# Crystals that contain silicon, calculated elastic constant C33, elastic constant C44 and Young's modulus

Below are 16 crystals that contain silicon with their elastic constant C33, elastic constant C44 and Young's modulus. Each value was computed in tblite at the GFN1-xTB level.

```
crystal    structure  C33 (GPa)  C44 (GPa)  Young's modulus (GPa)
Si4GeSnN8        R3m        450      160.5                    388
Si4GePbN8        R3m        361      140.4                    345
Si4GeC5         P3m1        434      110.1                    319
TiSi4GeN8        I-4        254       97.6                    202
ZrSi5N8          I-4        242       74.8                    161
TaSi5C6         P3m1        390       74.6                    258
TiSi3C4          R3m        332       64.6                    239
Si2Ge          P-3m1        149       36.8                    106
Si3Ge7           R3m        133       33.6                     96
Si3Ge5Sn2        R3m        126       25.6                     79
Si5GeSn2        P3m1        140       24.2                     73
Si2Ge2Sn         R3m        124       24.0                     72
Si5Ge2Pb         R3m        117       22.8                     68
Si3Sn5           R3m         96       17.2                     53
ZrSi3Ge3C       P3m1        172       15.2                     78
SiGe3Sn6         R3m         92       12.0                     41
```

A higher Young's modulus usually goes with a higher elastic constant C33 in this table. Si3Ge7 goes against this. Its Young's modulus is higher than that of ZrSi3Ge3C (96 GPa against 78 GPa). Yet its elastic constant C33 is lower (133 GPa against 172 GPa). The Young's modulus spans from 41 GPa for SiGe3Sn6 to 388 GPa for Si4GeSnN8.